**Calculated density of states near the Fermi level, mean nearest-neighbour distance and surface energy of films with (110) faces**

Here are 19 films with (110) faces, each with its density of states near the Fermi level, mean nearest-neighbour distance and surface energy as calculated using PBEsol in the unnamed code.

```
crystal	crystal structure	film	DOS within 0.2 eV of the Fermi level (states/eV per atom)	mean nearest-neighbour distance (Å)	surface energy (J/m²)
W6Mo(110)	C2/m	13.0 Å	0.671	2.645	3.785
V8Au(110)	I4/mmm	12.5 Å	1.356	2.530	3.276
Ta2RuW(110)	P4/mmm	11.2 Å	0.756	2.673	3.077
Fe5Co2Ni3(110)	P2/m	6.4 Å	1.019	2.378	2.857
Ni(110)	fcc	3.7 Å	1.834	2.318	2.696
Nb8In(110)	I4/mmm	13.9 Å	1.154	2.778	2.693
CoNiCu(110)	I4mm	3.5 Å	1.065	2.346	2.411
NbO(110)	Pm-3m	16.8 Å	0.511	2.072	2.404
RuOsB4(110)	Pmm2	12.2 Å	0.296	1.909	2.351
Pt(110)	fcc	15.2 Å	1.834	2.708	2.330
NiSi(110)	Pnma	8.4 Å	0.382	2.212	2.251
TiAlCu2(110)	Heusler	6.3 Å	0.839	2.549	2.006
Ti2CuAg(110)	P4mm	4.5 Å	1.282	2.534	1.861
Zn2NiCu(110)	Pmmm	6.3 Å	0.453	2.485	1.473
MgSc(110)	CsCl type	12.6 Å	1.373	3.045	1.159
LaAg2(110)	Imma	4.0 Å	0.814	2.860	1.127
NaAuPb(110)	Fmmm	4.9 Å	0.552	2.848	0.541
Sr3Zn4Sb4(110)	Immm	13.1 Å	0.354	2.832	0.377
PaSO(110)	half-Heusler	8.4 Å	1.967	2.283	-0.668
```

PaSO(110) has the highest density of states near the Fermi level in the table, 1.967 states/eV per atom, and RuOsB4(110) the lowest density of states near the Fermi level, 0.296 states/eV per atom. As far as this table goes, the density of states near the Fermi level and the mean nearest-neighbour distance seem to be unrelated. The density of states near the Fermi level of V8Au(110) (1.356 states/eV per atom) is close to that of MgSc(110) (1.373 states/eV per atom), but the mean nearest-neighbour distance is not: 2.530 Å for V8Au(110), 3.045 Å for MgSc(110).